# Crystals of space group Pm and their calculated formation energy, shear modulus, volume per atom and Poisson's ratio

All formation energy, shear modulus, volume per atom and Poisson's ratio values for the 12 crystals of space group Pm below were calculated in UPET at the PET-OMat-S+D3(BJ) level.

| crystal | formation energy (eV/atom) | shear modulus (GPa) | volume per atom (Å³) | Poisson's ratio |
|---|---|---|---|---|
| AlGaIn2Te2Se2 | -0.3856 | 15.2 | 29.6 | 0.269 |
| Y3Al3InSbN8 | -1.0693 | 50.1 | 13.9 | 0.293 |
| Al8Se5S3 | -0.7441 | 17.6 | 23.5 | 0.252 |
| Mg3Cd3Te4S2 | -0.7048 | 12.8 | 30.1 | 0.362 |
| WMoTe2Se2 | -0.3843 | 30.0 | 22.5 | 0.250 |
| ScSb3Te5Se | -0.4374 | 18.6 | 30.3 | 0.269 |
| ScAl4Ga2InP8 | -0.5008 | 33.4 | 21.4 | 0.314 |
| GaInTeSe | -0.3804 | 14.4 | 29.6 | 0.280 |
| HfSn3Se5S3 | -0.6747 | 17.8 | 24.4 | 0.275 |
| W3MoTe2Se4S2 | -0.5490 | 35.8 | 20.5 | 0.243 |
| AlInTeSe | -0.4210 | 14.9 | 29.5 | 0.268 |
| W3MoTe2Se6 | -0.4570 | 32.3 | 21.2 | 0.242 |

The shear modulus is highest for Y3Al3InSbN8, at 50.1 GPa, and lowest for Mg3Cd3Te4S2, at 12.8 GPa. There is a general tendency for the volume per atom to be smaller in crystals whose shear modulus is higher. The tendency does not hold for every pair. ScSb3Te5Se has the higher shear modulus (18.6 GPa against 14.9 GPa for AlInTeSe), yet its volume per atom of 30.3 Å³ is larger than that of AlInTeSe, at 29.5 Å³. Taken separately, the 3 crystals that contain molybdenum average 32.7 GPa in shear modulus, and the rest average 21.6 GPa. Whether every crystal listed here can be made is not something these calculations reveal, and some are known only as computed structures.